Crystals of space group P-4m2: elastic constant C11, band gap and elastic constant C33

The table lists elastic constant C11, band gap and elastic constant C33 for 7 crystals of space group P-4m2. All values were calculated with PBEsol in Quantum ESPRESSO.

| crystal | C11 (GPa) | band gap (eV) | C33 (GPa) |
|---|---|---|---|
| MgHgS2 | 89.51 | 1.0 | 65 |
| Zn3CdSe4 | 99.61 | 0.9 | 83 |
| ZnHgS2 | 105.93 | 0.4 | 92 |
| AlIn3P4 | 126.85 | 1.1 | 101 |
| InB3P4 | 234.65 | 0.0 | 258 |
| HfSiC2 | 323.04 | 0.0 | 279 |
| NbSiC2 | 345.48 | 0.0 | 319 |

There is a tendency here. Crystals with a larger band gap mostly show a lower elastic constant C33. Not every crystal fits. AlIn3P4 has a larger band gap than Zn3CdSe4 (1.1 eV against 0.9 eV), but a higher elastic constant C33 (101 GPa against 83 GPa).

A known pattern: band gaps from PBEsol are usually smaller than in measurements.